This brief covers 6 films with (001) faces. For each, it gives ionisation energy, band gap and electron affinity. The values come from SCAN calculations run in GPAW. These calculations start from structures relaxed with PBEsol.

| crystal | crystal structure | film | ionisation energy (eV) | band gap (eV) | electron affinity (eV) |
|---|---|---|---|---|---|
| CsCl(001) | rock salt | 13.8 Å | 6.096 | 5.4 | 0.722 |
| CsTlCl2(001) | – | 14 Å, Tl at the surface | 6.484 | 3.8 | 2.686 |
| Y2O3(001) | P-42_1c | 11.7 Å | 4.189 | 2.8 | 1.400 |
| TiO2(001) | – | 7 Å, O at the surface | 6.502 | 2.0 | 4.549 |
| Ti3S2O4(001) | – | 7 Å, S at the surface | 7.159 | 1.3 | 5.817 |
| Ti3Se2O4(001) | – | 7 Å, Se at the surface | 6.414 | 0.8 | 5.570 |

Sorting by electron affinity roughly reverses the order by band gap. The crystals with a larger electron affinity mostly show a smaller band gap. Not every pair fits. For CsTlCl2(001), the electron affinity is 2.686 eV, larger than the 1.400 eV of Y2O3(001). Its band gap of 3.8 eV is larger than the 2.8 eV of Y2O3(001). A mean band gap of 1.4 eV holds for the 3 crystals that contain titanium. The remaining ones average 4.0 eV. No crystal here exceeds CsCl(001) in band gap, at 5.4 eV. None falls below Ti3Se2O4(001), at 0.8 eV.